The numbers below are calculated, not measured: band gap and mean nearest-neighbour distance for 18 crystals that contain yttrium, obtained with PBE in Quantum ESPRESSO.

```
crystal	structure	band gap (eV)	mean nearest-neighbour distance (Å)
YPb3	Cu3Au type	0.0	3.461
NaYBi	I4/mmm	0.0	3.159
LaYMgOs	F-43m	0.0	3.141
Y3SbAs2	Immm	0.0	2.923
YRu2ReSi2	Cmmm	0.0	2.561
YN	WC type	0.0	2.466
Y2Sc3N5	R-3m	0.0	2.328
Y2AlN3	P-3m1	0.5	2.303
Y2O3	C2/m	4.0	2.243
Y2Sc4AlInN8	P-1	0.7	2.231
YB2	P6/mmm	0.0	2.171
YGa3N4	Cmmm	0.0	2.146
YH2F	P4/mmm	2.6	2.144
YAl2InN4	P3m1	1.4	1.982
YNbO4	I4_1/a	3.9	1.961
YMgGaO4	I4mm	3.1	1.944
YTaO4	I4_1/amd	4.4	1.933
YAl4BN6	P3m1	2.8	1.854
```

In this set, YPb3 has the largest mean nearest-neighbour distance, 3.461 Å, and YAl4BN6 the smallest, 1.854 Å. As a rough rule, crystals with a larger mean nearest-neighbour distance here tend to have a smaller band gap, though not in every case. For Y2O3 and YAl2InN4, the mean nearest-neighbour distance is 2.243 Å and 1.982 Å, and the band gap is 4.0 eV and 1.4 eV. Here the crystal with the larger mean nearest-neighbour distance has the larger band gap, against the tendency.